The table lists maximum atomic spin moment, distance to the site's neighbours and change in volume per atom for 12 point defects in crystals that contain iron, calculated with PBEsol in Quantum ESPRESSO.

```
crystal    crystal structure                                         defect  max. spin moment of an atom (μB)  mean distance to neighbours (Å)  change in volume (%)
Fe5Co3                 Im-3m                     Ni-doped, cell of 32 atoms                             2.698                            2.441                  0.11
ZrFe2            cubic Laves                     Co-doped, cell of 24 atoms                             1.827                            2.451                 −0.25
Mn3Fe3Si2              P-6m2                                         25% Ga                             1.595                            2.517                  1.92
Fe9Co7                 Pm-3m                                       11.1% Ru                             2.800                            2.481                  2.09
HfFe2            cubic Laves                                       12.5% Zr                             1.829                            2.896                  0.25
MnFe               CsCl type                                       12.5% Ni                             1.954                            2.419                  0.53
FeCo               CsCl type                      B-doped, cell of 32 atoms                             2.664                            2.284                 −2.14
LiFeO2              I4_1/amd                     Zn-doped, cell of 32 atoms                             2.607                            2.069                  0.63
LaFe4Sb12               Im-3                                         25% Ru                             0.257                            2.599                  1.84
Rb2KFeF6               Fm-3m                     Sr-doped, cell of 40 atoms                             3.807                            2.373                 −0.75
FeBO3                   R-3c                                       12.5% Si                             3.781                            1.689                  1.01
TiVFe2                P4/mmm  25% Sc, +1% biaxial strain in the (001) plane                             0.450                            2.588                  1.23
```

In most pairs of crystals, the one with the larger distance to the site's neighbours has the smaller maximum atomic spin moment. Fe9Co7 with 11.1% Ru and MnFe with 12.5% Ni break the pattern. Distance to the site's neighbours: 2.481 Å for Fe9Co7 with 11.1% Ru, 2.419 Å for MnFe with 12.5% Ni. Maximum atomic spin moment: 2.800 μB for Fe9Co7 with 11.1% Ru, 1.954 μB for MnFe with 12.5% Ni, so the maximum atomic spin moment of Fe9Co7 with 11.1% Ru is larger. Maximum atomic spin moment is largest for Sr-doped Rb2KFeF6, at 3.807 μB, and smallest for LaFe4Sb12 with 25% Ru, at 0.257 μB. MnFe with 12.5% Ni and Sr-doped Rb2KFeF6 have nearly the same distance to the site's neighbours (2.419 Å, 2.373 Å) but clearly different maximum atomic spin moment (1.954 μB, 3.807 μB).